# Table of defect formation energy, outward shift of the neighbours and density of states near the Fermi level for niobium vacancies in crystals that contain carbon

The table below lists the defect formation energy, outward shift of the neighbours and density of states near the Fermi level of 9 niobium vacancies in crystals that contain carbon, as I calculated them with PBE in GPAW.

```
crystal   crystal structure                                      defect  defect formation energy (eV)  mean outward shift of neighbours (Å)  DOS within 0.4 eV of the Fermi level (states/eV per atom)
NbAlMoC               P-6m2                Nb vacancy, cell of 31 atoms                          3.19                                -0.079                                                      0.491
NbSiC2               P6_3mc                Nb vacancy, cell of 31 atoms                          3.37                                 0.104                                                      0.295
Ta3NbC4              P4/mmm                Nb vacancy, cell of 31 atoms                          4.27                                 0.018                                                      0.309
Ta2Nb2C3                R3m  Nb vacancy (6-fold site), cell of 27 atoms                          4.91                                 0.035                                                      0.408
TaNbC2                P-6m2                Nb vacancy, cell of 35 atoms                          5.04                                 0.035                                                      0.431
HfNb2VC4                R3m  Nb vacancy (site 1 of 2), cell of 31 atoms                          5.11                                 0.017                                                      0.343
HfTaNbC3               P3m1                Nb vacancy, cell of 23 atoms                          5.70                                 0.053                                                      0.258
HfNbC2                 Pmmn                Nb vacancy, cell of 31 atoms                          6.19                                 0.079                                                      0.266
TiNbC2                 R-3m                Nb vacancy, cell of 27 atoms                          6.23                                 0.058                                                      0.281
```

I find that a higher defect formation energy usually goes with a lower density of states near the Fermi level here. One deviation concerns the Nb vacancy in TaNbC2 and the Nb vacancy in NbSiC2: with 5.04 eV against 3.37 eV, the Nb vacancy in TaNbC2 has the higher defect formation energy, yet its density of states near the Fermi level, 0.431 states/eV per atom, is higher than the 0.295 states/eV per atom of the Nb vacancy in NbSiC2.

I find another exception in the Nb vacancy in TiNbC2 versus the Nb vacancy in HfTaNbC3. The defect formation energy is higher for the Nb vacancy in TiNbC2, 6.23 eV against 5.70 eV, but the density of states near the Fermi level of the Nb vacancy in TiNbC2 (0.281 states/eV per atom) is higher than that of the Nb vacancy in HfTaNbC3 (0.258 states/eV per atom). For the crystals that contain hafnium, 3 in all, the defect formation energy averages 5.67 eV, while the others average 4.50 eV. No crystal here has a defect formation energy above that of the Nb vacancy in TiNbC2 (6.23 eV) or below that of the Nb vacancy in NbAlMoC (3.19 eV). All defects are treated as neutral. Their energies refer to exchange of atoms with the pure elements.